For 10 crystals of four elements, the elastic constant C33 and minimum optical phonon frequency were calculated in SevenNet with SevenNet-0, and the table collects the results.

```
crystal,structure,C33 (GPa),min. optical phonon at Γ (cm⁻¹)
Hf2TiCN2,P-3m1,438.46,101
HfZn2GeO6,R3,265.96,86
Al2CoPtRu2,P4mm,238.44,66
Ba2InAgO4,P4/mmm,150.87,50
Co2Cu4PtRu,P4mm,182.72,45
Ti2Ta2NbNi5,P4/mmm,213.36,41
In3SbAsP,P3m1,65.35,34
NaLaTi2O6,P4/mmm,295.05,-73
SrCaTa2O6,P4/mmm,350.15,-82
LaTiSeO2,P4/mmm,193.15,-254
```

No clear relation between minimum optical phonon frequency and elastic constant C33 showed up in this table. In the phonon table, negative frequencies stood for imaginary ones, which meant that the structure was not stable in this form.